### Point defects in crystals that contain oxygen and their calculated distance to the site's neighbours and change in volume per atom

The table lists the distance to the site's neighbours and change in volume per atom of 16 point defects in crystals that contain oxygen. All values were calculated with SCAN in VASP 6.6.1.

```
crystal     crystal structure                                           defect  mean distance to neighbours (Å)  change in volume (%)
LiInO                  P4/mmm  25% Mg, −1.5% biaxial strain in the (001) plane                            2.032                 4.758
Ag3O4                  P2_1/c                                         16.7% Au                            1.983                 1.186
Zn2In2CdO6                R3m                                           25% Ga                            1.959                -0.400
MoO2                 P4_2/mnm                       Ta-doped, cell of 24 atoms                            1.989                 0.935
CdO                 rock salt                                           25% Cr                            2.324                -4.322
SiGe2SnO8                Imm2                                          16.7% B                            1.902                 0.685
Ir3RuO8                  Cmmm                       Sb-doped, cell of 24 atoms                            1.991                 1.563
NbCrO4                  I-4m2                                            25% N                            1.961                 0.438
WO3                    P4/ncc                       Nb-doped, cell of 32 atoms                            1.984                 4.218
Mg7ZnO8                  P2/m                                         14.3% Li                            2.129                -1.262
Ba3Hf2SnO9             P4/mmm                                          11.1% N                            2.132                 1.354
KLaTi2O6               P4/mmm                                          4.17% N                            1.963                 0.614
In2CdO4                spinel                       Ga-doped, cell of 28 atoms                            1.941                -1.735
NbO                     Pm-3m                                          16.7% W                            2.067                -1.322
InGaZnO4                  R3m                                            25% N                            2.174                 1.816
SrTiO3       cubic perovskite                                           25% La                            2.735                 0.864
```

Across the table, the change in volume per atom is largest for LiInO with 25% Mg and smallest for CdO with 25% Cr. The two values are 4.758 % and -4.322 %. Knowing the change in volume per atom of a crystal in this table says little about its distance to the site's neighbours. A mean change in volume per atom of -2.152 % is found for the 3 crystals that contain cadmium. The other crystals give a mean of 1.219 %.